Computed volume per atom, formation energy and density for crystals of four elements

We calculated the volume per atom, formation energy and density of 13 crystals of four elements with PBEsol, using VASP 6.6.1, and collected the results in the table below. Mean atomic masses were taken from the formulas rather than calculated.

```json
[
  {"crystal": "In2Au2SnSb (Pmm2)", "volume per atom (Å³)": 24.3, "mean atomic mass (u)": 144.0, "formation energy (eV/atom)": -0.150, "density (g/cm³)": 9.836},
  {"crystal": "InSbAsP (Pmm2)", "volume per atom (Å³)": 22.4, "mean atomic mass (u)": 85.6, "formation energy (eV/atom)": -0.002, "density (g/cm³)": 6.353},
  {"crystal": "KNaTa2S6 (P4/mmm)", "volume per atom (Å³)": 22.1, "mean atomic mass (u)": 61.6, "formation energy (eV/atom)": -0.948, "density (g/cm³)": 4.639},
  {"crystal": "LiZnInS2 (I-4m2)", "volume per atom (Å³)": 19.6, "mean atomic mass (u)": 50.3, "formation energy (eV/atom)": -0.714, "density (g/cm³)": 4.265},
  {"crystal": "Mn2Pt2SnSb (R3m)", "volume per atom (Å³)": 19.1, "mean atomic mass (u)": 123.4, "formation energy (eV/atom)": -0.297, "density (g/cm³)": 10.730},
  {"crystal": "ScTaIn2As2 (F222)", "volume per atom (Å³)": 18.9, "mean atomic mass (u)": 100.9, "formation energy (eV/atom)": -0.241, "density (g/cm³)": 8.877},
  {"crystal": "TaNbW2As8 (Cm)", "volume per atom (Å³)": 17.2, "mean atomic mass (u)": 103.4, "formation energy (eV/atom)": -0.337, "density (g/cm³)": 9.980},
  {"crystal": "Zr2Nb2Si3Ge (Pm)", "volume per atom (Å³)": 16.8, "mean atomic mass (u)": 65.6, "formation energy (eV/atom)": -0.493, "density (g/cm³)": 6.477},
  {"crystal": "BaSrPb2O6 (Imm2)", "volume per atom (Å³)": 15.3, "mean atomic mass (u)": 73.5, "formation energy (eV/atom)": -1.802, "density (g/cm³)": 7.962},
  {"crystal": "Ti3Ir3Si2Ge (P-6)", "volume per atom (Å³)": 14.5, "mean atomic mass (u)": 94.3, "formation energy (eV/atom)": -0.941, "density (g/cm³)": 10.815},
  {"crystal": "K2TaNbO6 (Pm)", "volume per atom (Å³)": 12.7, "mean atomic mass (u)": 44.8, "formation energy (eV/atom)": -2.703, "density (g/cm³)": 5.837},
  {"crystal": "Ni3Pd2RuSi3 (Amm2)", "volume per atom (Å³)": 12.2, "mean atomic mass (u)": 63.8, "formation energy (eV/atom)": -0.633, "density (g/cm³)": 8.711},
  {"crystal": "YTaSi2O8 (I-4)", "volume per atom (Å³)": 9.9, "mean atomic mass (u)": 37.8, "formation energy (eV/atom)": -3.039, "density (g/cm³)": 6.354}
]
```

In2Au2SnSb has the largest volume per atom in the table, at 24.3 Å³. YTaSi2O8 has the smallest volume per atom, at 9.9 Å³. On the whole, the volume per atom and the formation energy rise together, though not in every case. KNaTa2S6 and TaNbW2As8 are an exception. KNaTa2S6 has a larger volume per atom than TaNbW2As8 (22.1 Å³ and 17.2 Å³), but a lower formation energy (-0.948 eV/atom and -0.337 eV/atom). The 3 crystals that contain oxygen have a mean volume per atom of 12.6 Å³, the rest one of 18.7 Å³.